Data: ionisation energy, minimum direct gap and surface energy of 11 films with (11-20) faces, each value calculated in SIESTA 5.4.2 with AM05.

\begin{tabular}{lrrrrr}
\hline
crystal & crystal structure & film & ionisation energy (eV) & minimum direct gap (eV) & surface energy (J/m²) \\
\hline
Ca2SbBr(11-20) & P-6m2 & 10.6 Å & 4.041 & 1.32 & 0.109 \\
CsClO3(11-20) & R3m & 6.3 Å & 6.167 & 5.23 & 0.133 \\
Hg2TeS(11-20) & R3m & 8.8 Å & 5.107 & 0.99 & 0.160 \\
HgCdTe2(11-20) & P3m1 & 6.9 Å & 5.193 & 1.75 & 0.209 \\
MgZnSe2(11-20) & P3m1 & 4.1 Å & 6.275 & 3.19 & 0.336 \\
GaIn2Sb3(11-20) & P3m1 & 9.0 Å & 4.439 & 0.90 & 0.403 \\
NaBiSeS(11-20) & R3m & 6.1 Å & 4.410 & 0.70 & 0.636 \\
LiTaO3(11-20) & R-3 & 5.3 Å & 6.954 & 4.07 & 0.667 \\
KYS2(11-20) & R-3m & 8.1 Å & 4.402 & 2.45 & 0.668 \\
AlP(11-20) & wurtzite & 7.7 Å & 5.699 & 1.80 & 0.851 \\
AlN(11-20) & wurtzite & 6.3 Å & 5.905 & 2.94 & 2.501 \\
\hline
\end{tabular}

The minimum direct gap and the ionisation energy tend to rise together. An exception: KYS2(11-20), with a larger minimum direct gap than Hg2TeS(11-20) (2.45 eV against 0.99 eV), has an ionisation energy of 4.402 eV, which is lower than the 5.107 eV of Hg2TeS(11-20). In the table, LiTaO3(11-20) has the highest ionisation energy, at 6.954 eV, and Ca2SbBr(11-20) has the lowest ionisation energy, at 4.041 eV.